Calculated surface energy and mean nearest-neighbour distance of films with (110) faces that contain sulfur

Below are 10 films with (110) faces that contain sulfur with their surface energy and mean nearest-neighbour distance. The values come from calculations with MACE-MPA-0, run in MACE.

```
crystal       crystal structure    film  surface energy (J/m²)  mean nearest-neighbour distance (Å)
Zn2SO(110)               P4/mmm   4.7 Å                    0.0                                2.168
AgGaS2(110)               I-42d   4.1 Å                    0.3                                2.298
NaS2(110)                 I-42d   6.9 Å                    0.2                                2.312
PaSO(110)          half-Heusler   8.4 Å                   -1.0                                2.314
BaFe2S3(110)               Cmcm   6.8 Å                    0.3                                2.321
CdZnS2(110)               I-42d   4.0 Å                    0.3                                2.338
Li2S(110)          antifluorite   4.0 Å                    0.5                                2.372
NaLuSeS(110)             I4_1md  11.9 Å                    0.6                                2.678
LuS(110)              rock salt   7.5 Å                    0.9                                2.690
CeS(110)              rock salt   7.9 Å                    1.1                                2.802
```

At 2.802 Å, the mean nearest-neighbour distance of CeS(110) is the largest here. The mean nearest-neighbour distance of Zn2SO(110), 2.168 Å, is the smallest. A larger mean nearest-neighbour distance goes with a higher surface energy in most cases here. An exception is PaSO(110). It has a larger mean nearest-neighbour distance than AgGaS2(110) (2.314 Å and 2.298 Å), yet a lower surface energy (-1.0 J/m² and 0.3 J/m²). The mean nearest-neighbour distance of NaS2(110) (2.312 Å) is close to that of PaSO(110) (2.314 Å). The surface energy, though, is 0.2 J/m² for NaS2(110) and -1.0 J/m² for PaSO(110).